The table below lists the band gap, volume per atom and density of 10 crystals of space group P-43m, which I calculated with LAK in VASP. I have included the mean atomic mass, but it was not calculated in the same sense as the other columns. It comes from the formula alone.

```
crystal   band gap (eV)  volume per atom (Å³)  mean atomic mass (u)  density (g/cm³)
Al4As3P           2.098                  22.8                    45              3.3
In4As3P           0.490                  29.1                    89              5.1
Ge3C5             1.438                  10.6                    35              5.5
AlB3P4            1.572                  14.0                    23              2.7
AlGa3Sb4          0.535                  30.7                    90              4.9
Si3SnC4           2.369                  11.8                    31              4.4
Ga4As3P           1.345                  23.2                    67              4.8
InCoF4            0.000                  17.3                    42              4.0
Si3C5             2.150                   9.2                    18              3.2
In4SbAs3          0.000                  31.8                   101              5.3
```

Broadly, I see volume per atom and mean atomic mass rising and falling together here, in the sense that a larger volume per atom tends to come with a higher mean atomic mass. I would point to AlB3P4 and Ge3C5 as a case that goes against this. Although AlB3P4 has the larger volume per atom (14.0 Å³, compared with 10.6 Å³), its mean atomic mass (23 u) is lower than that of Ge3C5 (35 u). Of the crystals in the table, 3 contain carbon. Their mean volume per atom is 10.5 Å³, against 24.1 Å³ for the remaining ones.